## Films with (110) faces and their calculated ionisation energy, minimum direct gap and electron affinity

We take 13 films with (110) faces and compare their ionisation energy, minimum direct gap and electron affinity, calculated with RPBE using GPAW. Before these calculations, the structures had been relaxed with PBEsol.

| crystal | crystal structure | film | ionisation energy (eV) | minimum direct gap (eV) | electron affinity (eV) |
|---|---|---|---|---|---|
| InAlN2(110) | P4/mmm | 8.8 Å | 3.61 | 1.68 | 3.04 |
| Mg2Si(110) | antifluorite | 11.2 Å | 3.88 | 0.52 | 3.52 |
| PbS(110) | rock salt | 16.7 Å | 4.37 | 0.90 | 3.46 |
| Al2SbAs(110) | – | 9 Å, As at the surface | 4.80 | 1.08 | 3.93 |
| Al2SbP(110) | – | 9 Å, P at the surface | 4.92 | 0.84 | 4.08 |
| CdSe(110) | rock salt | 4.0 Å | 4.99 | 0.96 | 4.03 |
| ZnTe(110) | zinc blende | 12.9 Å | 5.01 | 1.90 | 3.11 |
| GaP(110) | zinc blende | 11.5 Å | 5.21 | 1.91 | 4.00 |
| ZnCd2Te3(110) | Cmc2_1 | 4.4 Å | 5.45 | 2.78 | 2.70 |
| Li2GeO3(110) | Cmc2_1 | 9.5 Å | 5.52 | 3.56 | 2.00 |
| CdO(110) | zinc blende | 10.8 Å | 5.55 | 0.50 | 5.05 |
| MgCdSe2(110) | I-42d | 10.6 Å | 5.90 | 2.12 | 3.78 |
| MgWO4(110) | I4_1/amd | 9.5 Å | 7.12 | 4.01 | 3.11 |

Crystals with a larger minimum direct gap tend to have a smaller electron affinity, though not in every case. The trend fails for GaP(110) and PbS(110). GaP(110) leads in minimum direct gap, 1.91 eV to 0.90 eV, and yet its electron affinity of 4.00 eV is larger than the 3.46 eV of PbS(110). The electron affinity spans from Li2GeO3(110), at 2.00 eV, to CdO(110), at 5.05 eV.